For 8 crystals that contain vanadium, the net spin moments per atom were computed at the vdW-DF level with SIESTA. The table gives the results. Structures used here come from earlier relaxations with PBE+D3(BJ). The mean atomic mass column is computed from the chemical formula alone.

| crystal | structure | mean atomic mass (u) | net moment per atom (μB) |
|---|---|---|---|
| Hf3V2Te4Se6 | P3m1 | 108 | 0.153 |
| VWSe2S2 | P-6m2 | 76 | 0.115 |
| V3ReSe2S6 | P3m1 | 57 | 0.176 |
| Hf2VSe6 | C2/m | 98 | 0.133 |
| VAsCl | Amm2 | 54 | 0.000 |
| VSe2 | CdI2 type | 70 | 0.192 |
| VPt2Te2Se4 | C2/m | 112 | 0.186 |
| VS2 | P6_3/mmc | 38 | 0.271 |

In these data, the net spin moment per atom does not follow the mean atomic mass in any clear way. The net spin moment per atom spans from 0.000 μB for VAsCl to 0.271 μB for VS2.